This table lists the distance to the site's neighbours and change in volume per atom of 9 point defects in crystals that contain gold. We calculate all values with r2SCAN in GPAW.

| crystal | crystal structure | defect | mean distance to neighbours (Å) | change in volume (%) |
|---|---|---|---|---|
| Ti2CuAu | P4mm | 25% Zr | 2.9816 | 5.13 |
| InAu2Sb | Pmmn | 25% Pb | 2.9933 | 1.69 |
| Cu5AuSn6 | P-3m1 | 16.7% Sb | 2.7794 | 0.59 |
| InAu3 | Pmmn | 25% Ga | 2.9302 | -1.18 |
| MgAu2 | I4/mmm | 20% Zn | 2.8290 | -1.22 |
| Ca2AuAs | Immm | 25% Na, −3% biaxial strain in the (110) plane | 3.2627 | -1.35 |
| Ga4In2Au3 | P-3m1 | 25% Zn | 2.8834 | -1.47 |
| LuInAu2 | Heusler | 25% Al | 2.8552 | -1.73 |
| ScAuSi | P-6m2 | 25% Ti | 2.9568 | -2.62 |

Ca2AuAs with 25% Na has the largest distance to the site's neighbours in the table, at 3.2627 Å, and Cu5AuSn6 with 16.7% Sb has the smallest, at 2.7794 Å. Across these crystals, the change in volume per atom and the distance to the site's neighbours do not relate in any obvious pattern.